Calculated volume per atom and formation energy of crystals that contain iridium

The table gives the volume per atom and formation energy of 15 crystals that contain iridium, all of which I computed at the LDA level using SIESTA.

| crystal | volume per atom (Å³) | formation energy (eV/atom) |
|---|---|---|
| AuIrSe2 (R-3m) | 21.729 | 0.073 |
| BaTiGaIr (F-43m) | 18.543 | 0.063 |
| SrGa2Ir3 (P6/mmm) | 17.206 | -0.471 |
| IrW (P4/mmm) | 14.499 | -0.309 |
| TaIr5 (C2/m) | 14.254 | -0.370 |
| PtIrSi2 (Pmn2_1) | 14.213 | -0.792 |
| PdIrGe (P6_3/mmc) | 14.126 | -0.105 |
| Pd3Ir (Cu3Au type) | 13.939 | 0.132 |
| Al3Cu3Ir2 (P3m1) | 13.838 | -0.338 |
| Ti3Cu5IrW (Amm2) | 13.082 | -0.083 |
| Al4NiIr2Ru (Cmmm) | 12.635 | -0.851 |
| Al2CoIr (Heusler) | 12.129 | -0.858 |
| Ir3O8 (Cmmm) | 10.975 | -0.876 |
| HfIr2WO8 (Pmmm) | 10.947 | -2.200 |
| NbRhIr2O8 (Imm2) | 10.596 | -1.737 |

Of all entries, AuIrSe2 has the largest volume per atom (21.729 Å³) and NbRhIr2O8 the smallest (10.596 Å³). In general, the formation energy is higher where the volume per atom is larger, although the trend is not strict. An exception: SrGa2Ir3 has a larger volume per atom than Pd3Ir (17.206 Å³ against 13.939 Å³), yet its formation energy of -0.471 eV/atom is lower than the 0.132 eV/atom of Pd3Ir. I find a mean volume per atom of 10.839 Å³ for the 3 crystals that contain oxygen, and of 15.016 Å³ for all others. The densities from LDA should be read as slightly high, since this method usually gives slightly smaller volumes than measured.